### Crystals that contain titanium: volume per atom and elastic constant C33

For 8 crystals that contain titanium, the volume per atom and elastic constant C33 were calculated with PET-OMAD-S, using UPET. The results are gathered in the table below.

| crystal | structure | volume per atom (Å³) | C33 (GPa) |
|---|---|---|---|
| Ca2TiGeAs4 | I-4 | 24.6 | 30 |
| HfTi3WC5 | R3m | 10.4 | 446 |
| Ti2Ta2NbSi5 | R3m | 16.3 | 157 |
| Ti2VCN2 | I4/mmm | 9.2 | 500 |
| TiAgIr2 | P4/mmm | 14.6 | 360 |
| MgTiO3 | R-3 | 10.2 | 254 |
| Ti3Sn3N8 | P-6 | 15.1 | 249 |
| Ti2Al5Mo | P4/mmm | 15.3 | 186 |

Crystals with a higher elastic constant C33 tend to have a smaller volume per atom. We should not read too much into this tendency. For HfTi3WC5 the elastic constant C33 is 446 GPa and for MgTiO3 it is 254 GPa, so HfTi3WC5 has the higher elastic constant C33. Its volume per atom, however, is larger, at 10.4 Å³ against 10.2 Å³. Of all the crystals listed, Ti2VCN2 has the highest elastic constant C33, at 500 GPa. The lowest elastic constant C33 belongs to Ca2TiGeAs4, at 30 GPa.